8 films with (0001) faces that contain cobalt. Columns: work function, maximum atomic spin moment and mean nearest-neighbour distance. Values calculated with PBE, run in VASP 6.6.1.

```
crystal,crystal structure,film,work function (eV),max. spin moment of an atom (μB),mean nearest-neighbour distance (Å)
Fe4Co(0001),R-3m,8.2 Å,3.8,2.8,2.37
FeCoPd(0001),–,"12 Å, Pd at the surface",4.8,2.7,2.50
Fe2Co5(0001),–,"14 Å, Fe at the surface",4.9,2.5,2.47
FeCo2(0001),CdI2 type,18.5 Å,4.9,2.5,2.49
Co(0001),hcp,14.1 Å,4.9,1.7,2.44
FeCoPt(0001),–,"12 Å, Pt at the surface",5.1,2.7,2.50
Co2Rh(0001),–,"12 Å, Rh at the surface",5.2,1.8,2.47
Co2Ir(0001),–,"12 Å, Ir at the surface",5.4,1.7,2.47
```

Crystals that contain iron: 5, mean maximum atomic spin moment 2.6 μB. All others: mean 1.7 μB. Where the work function is larger, the maximum atomic spin moment is mostly smaller. FeCoPt(0001) vs Fe2Co5(0001): the work function of FeCoPt(0001) is larger (5.1 eV vs 4.9 eV), its maximum atomic spin moment larger (2.7 μB vs 2.5 μB). Contrary to the trend.